We report the electron affinity and band gap of 6 sheets that contain iodine, calculated at the LDA level with Quantum ESPRESSO 7.5.

```
crystal                 form  electron affinity (eV)  band gap (eV)
LiGaI4          single layer                     5.4          0.658
PbIF            single layer                     4.5          2.204
ZrHfI2N2        single layer                     4.4          0.734
CdI2                2 layers                     4.1          2.164
PbI2      parallel, I over I                     4.0          2.205
MgIBr               2 layers                     3.0          3.225
```

The band gap ranges from 0.658 eV for LiGaI4 to 3.225 eV for MgIBr. The band gap and the electron affinity broadly move in opposite directions: where the band gap is larger, the electron affinity is mostly smaller. PbIF and ZrHfI2N2 go against this trend: PbIF has the larger band gap of the two (2.204 eV against 0.734 eV), yet its electron affinity is larger (4.5 eV against 4.4 eV).